Poisson's ratio, longitudinal speed of sound and maximum zone-centre phonon frequency without LO shift across a set of crystals of space group Cm

For 10 crystals of space group Cm I calculated the Poisson's ratio, longitudinal speed of sound and maximum zone-centre phonon frequency without LO shift with SevenNet-l3i5+D3(BJ), using SevenNet 0.13.0. The results are in the table.

<table>
<tr><th>crystal</th><th>Poisson's ratio</th><th>longitudinal speed of sound (km/s)</th><th>max. phonon at Γ, no LO shift (cm⁻¹)</th></tr>
<tr><td>KPTeH2O3</td><td>0.234</td><td>3.271</td><td>2434</td></tr>
<tr><td>SnSiO3</td><td>0.258</td><td>4.716</td><td>1043</td></tr>
<tr><td>Y2HfTiO7</td><td>0.365</td><td>5.595</td><td>857</td></tr>
<tr><td>AlInO3</td><td>0.273</td><td>5.871</td><td>759</td></tr>
<tr><td>Y3AlGa2N6</td><td>0.366</td><td>6.074</td><td>668</td></tr>
<tr><td>AlInS3</td><td>0.317</td><td>5.032</td><td>432</td></tr>
<tr><td>AlInSe3</td><td>0.329</td><td>3.856</td><td>366</td></tr>
<tr><td>MgCd2HgS4</td><td>0.388</td><td>3.888</td><td>329</td></tr>
<tr><td>Mg4TeSe3</td><td>0.339</td><td>4.326</td><td>304</td></tr>
<tr><td>Zn3CdHg2Se6</td><td>0.384</td><td>3.384</td><td>211</td></tr>
</table>

There was a general tendency for a higher maximum zone-centre phonon frequency without LO shift to go with a lower Poisson's ratio. This did not hold for Y2HfTiO7 compared with AlInS3. With a higher maximum zone-centre phonon frequency without LO shift of 857 cm⁻¹ against 432 cm⁻¹, Y2HfTiO7 still had a higher Poisson's ratio, 0.365 against 0.317. KPTeH2O3 had the highest maximum zone-centre phonon frequency without LO shift in the table (2434 cm⁻¹), and Zn3CdHg2Se6 had the lowest maximum zone-centre phonon frequency without LO shift (211 cm⁻¹).